Computed formation energy, density of states near the Fermi level and volume per atom of selected crystals of space group Pmmn

The table lists the formation energy, density of states near the Fermi level and volume per atom of 7 crystals of space group Pmmn, calculated with PBE in Quantum ESPRESSO 7.5. The mean atomic mass follows directly from the formula of each crystal and is not a calculated result.

```
crystal  mean atomic mass (u)  formation energy (eV/atom)  DOS within 0.2 eV of the Fermi level (states/eV per atom)  volume per atom (Å³)
Ag3Sn                   110.6                      −0.023                                                       0.29                  19.5
Ni3Sb                    74.5                      −0.117                                                       0.78                  13.0
HfTiC2                   62.6                      −0.900                                                       0.15                  11.4
FeNi3                    58.0                      −0.079                                                       0.89                  11.1
NiSi                     43.4                      −0.439                                                       0.29                  11.7
ZrTiC2                   40.8                      −0.845                                                       0.15                  11.7
ScTiN2                   30.2                      −1.833                                                       0.31                  10.4
```

Crystals with a larger volume per atom tend to have a higher mean atomic mass as well, though not without exceptions. The tendency does not hold for ZrTiC2 compared with FeNi3. With volume per atom values of 11.7 Å³ and 11.1 Å³, their mean atomic masses are 40.8 u and 58.0 u, so the mean atomic mass of ZrTiC2 is lower. The largest volume per atom in the table is found for Ag3Sn (19.5 Å³), the smallest for ScTiN2 (10.4 Å³). Averaged over the 3 crystals that contain titanium, the volume per atom is 11.2 Å³. For the remaining crystals the average is 13.8 Å³.